**Results for crystals of space group R3m: density, elastic constant C44 and elastic constant C33**

For 14 crystals of space group R3m, the density, elastic constant C44 and elastic constant C33 were calculated with PET-OMAD-S using UPET 0.3.1, and the results are collected in the table below.

```
crystal      density (g/cm³)  C44 (GPa)  C33 (GPa)
Si3Sn2C5               5.065       95.0     419.65
TaNbVC2                9.893       92.5     391.61
Al7As5P2               3.348       32.8     138.28
Ga3In4As2P5            4.830       29.5     128.44
AlGaSbP                4.288       28.5     120.11
In4AsP3                4.988       25.7     116.27
ZnInPTe                5.277       20.6     105.91
ZnInAsTe               5.635       19.2      94.35
MgZnSe2                4.244       15.5      92.44
CdHg4S5                7.084       12.0      88.83
Ge7Pb3                 6.684       17.6      86.05
Ge3Pb                  6.489       15.9      85.50
ZnCd4Te5               5.805       13.3      72.28
MgZnTe2                4.679       13.0      72.18
```

No clear trend links the elastic constant C33 to the density in these results.